# Shear modulus, density, volume per atom and minimum optical phonon frequency across crystals of space group Pmm2

The table below lists 6 crystals of space group Pmm2 with their shear modulus, density, volume per atom and minimum optical phonon frequency, all calculated with PBEsol in VASP 6.6.1.

\begin{tabular}{lrrrr}
\hline
crystal & shear modulus (GPa) & density (g/cm³) & volume per atom (Å³) & min. optical phonon at Γ (cm⁻¹) \\
\hline
PdIrSi2 & 85.51 & 10.8 & 13.7 & 112 \\
NiIrSiGe & 83.87 & 11.2 & 13.1 & 96 \\
Ta2SiGe & 55.24 & 11.9 & 16.1 & 125 \\
Ag2AuPd & 43.99 & 13.4 & 16.1 & 67 \\
Hg4TeSe3 & 14.03 & 8.0 & 30.3 & 18 \\
CaCdAsI & 3.82 & 3.9 & 37.3 & 27 \\
\hline
\end{tabular}

There is a tendency for the volume per atom to be smaller where the shear modulus is higher. Compare PdIrSi2 with NiIrSiGe: at 85.51 GPa against 83.87 GPa, the shear modulus of PdIrSi2 is higher, while its volume per atom of 13.7 Å³ is larger than the 13.1 Å³ of NiIrSiGe.